# Computed mean nearest-neighbour distance and density of crystals that contain cadmium

We calculated the mean nearest-neighbour distance and density of 12 crystals that contain cadmium with MACE-MPA-0. The calculations were run in MACE 0.3.16, and the results are collected in the table below. The mean atomic mass listed here follows from the formula alone and is not an output of the calculations.

```
crystal,mean nearest-neighbour distance (Å),mean atomic mass (u),density (g/cm³)
MgZn2CdTe4 (Pmm2),2.74,97.2,4.939
MgCd2Se3 (Immm),2.81,81.0,5.894
Cd5HgS6 (P-3m1),2.75,79.6,6.270
ZnCd3Hg2O6 (Cm),2.14,75.0,8.308
CdCN2 (R-3m),1.53,38.1,4.602
Zn5CdO6 (R3),2.02,44.6,5.665
CdSnO2 (Cm),2.16,65.8,5.724
MgCd2Se3 (I-4m2),2.65,81.0,4.609
CdSnO2 (R3m),2.19,65.8,6.446
Cd3TeS2 (P-3m1),2.82,88.2,6.262
Cd4SiSnO8 (F-43m),1.96,51.7,6.468
Mg2ZnCd3O6 (Cm),2.05,45.6,5.239
```

The largest mean nearest-neighbour distance in the table belongs to Cd3TeS2 (2.82 Å). The smallest mean nearest-neighbour distance belongs to CdCN2 (1.53 Å). The mean atomic mass and the mean nearest-neighbour distance tend to go together here. Where the mean atomic mass is higher, the mean nearest-neighbour distance is mostly larger as well. One exception is MgZn2CdTe4. Its mean atomic mass is higher than that of MgCd2Se3 (Immm) (97.2 u against 81.0 u), yet its mean nearest-neighbour distance is smaller (2.74 Å against 2.81 Å).